### Computed change in volume per atom and distance to the site's neighbours of point defects in crystals that contain sulfur

Below you will find change in volume per atom and distance to the site's neighbours of 10 point defects in crystals that contain sulfur. The numbers come from r2SCAN calculations run in VASP.

```
crystal    crystal structure                      defect  change in volume (%)  mean distance to neighbours (Å)
InAgS2                 I-42d  Pb-doped, cell of 32 atoms                   3.5                            2.833
Zn2CdHgS4                R3m  Sb-doped, cell of 32 atoms                   2.1                            2.641
BaZrS3                  Pnma                    12.5% Bi                   1.5                            2.683
CdHgS2                   R3m  Se-doped, cell of 28 atoms                   0.9                            2.648
BaAg2SnS4               I222  Bi-doped, cell of 32 atoms                   0.4                            2.665
Cd2HgS3                I-4m2   P-doped, cell of 30 atoms                   0.0                            2.501
Mg6ZnS7                 R-3m                    16.7% Al                  -0.3                            2.513
Ni3S4                  Fd-3m                    8.33% Fe                  -0.6                            2.100
Cd2HgTeS2               P3m1   P-doped, cell of 24 atoms                  -0.7                            2.479
HfS2                   I-42d                      10% Al                  -2.6                            2.249
```

Sorting by change in volume per atom mostly sorts by distance to the site's neighbours as well: crystals with a larger change in volume per atom generally show a larger distance to the site's neighbours. Sb-doped Zn2CdHgS4 and Bi-doped BaAg2SnS4 are a case where it does not hold. Sb-doped Zn2CdHgS4 has 2.1 % for change in volume per atom and Bi-doped BaAg2SnS4 has 0.4 %, yet the distance to the site's neighbours of Sb-doped Zn2CdHgS4 is smaller, at 2.641 Å against 2.665 Å. For distance to the site's neighbours, the range runs from 2.100 Å for Ni3S4 with 8.33% Fe up to 2.833 Å for Pb-doped InAgS2.